## Distance to the site's neighbours, substitution energy and change in volume per atom in a set of point defects in crystals that contain fluorine

Below are the distance to the site's neighbours, substitution energy and change in volume per atom of 13 point defects in crystals that contain fluorine. We calculated them with PBE, using the unnamed plane-wave code.

| crystal | crystal structure | defect | mean distance to neighbours (Å) | substitution energy (eV) | change in volume (%) |
|---|---|---|---|---|---|
| BaIF | P4/nmm | Br-doped, cell of 24 atoms | 3.998 | -0.55 | -1.622 |
| Cs2RbF3 | Fmmm | Se-doped, −1.2% biaxial strain in the (110) plane, cell of 30 atoms | 3.310 | 5.02 | 3.393 |
| InBTeF4 | F-43m | Sb-doped, cell of 28 atoms | 3.182 | 0.53 | 2.648 |
| KAlF4 | I-4m2 | Pb-doped, cell of 48 atoms | 2.960 | 4.50 | 1.379 |
| KCaCO3F | P-6m2 | Rb-doped, cell of 28 atoms | 2.923 | 0.15 | 1.169 |
| Mn2NF | R-3m | Cl-doped, cell of 28 atoms | 2.682 | 1.26 | 6.814 |
| Ca3PbF8 | P4/mmm | Bi-doped, cell of 48 atoms | 2.524 | 2.47 | -0.222 |
| Ta2O2F3 | C2/c | Sb-doped, cell of 28 atoms | 2.460 | 2.29 | 1.825 |
| LiF | rock salt | Cl-doped, cell of 54 atoms | 2.256 | 3.44 | 4.231 |
| ZnSnF6 | Pm | Pb-doped, cell of 32 atoms | 2.136 | 2.67 | 2.076 |
| KZnF3 | cubic perovskite | Cu-doped, cell of 40 atoms | 2.065 | 2.61 | -0.265 |
| Cs3AlF6 | Fm-3m | O-doped, cell of 40 atoms | 1.883 | 4.19 | 0.485 |
| BeF2 | P3_121 | Al-doped, cell of 27 atoms | 1.838 | 2.44 | 6.322 |

The change in volume per atom ranges from -1.622 % for Br-doped BaIF to 6.814 % for Cl-doped Mn2NF. Sorting by substitution energy does not sort by change in volume per atom. In this set they seem unrelated. With 2.47 eV and 2.44 eV, Bi-doped Ca3PbF8 and Al-doped BeF2 are nearly level in substitution energy. In change in volume per atom they differ clearly: -0.222 % against 6.322 %. The defects are neutral. Their energies are for atoms exchanged with the pure elements.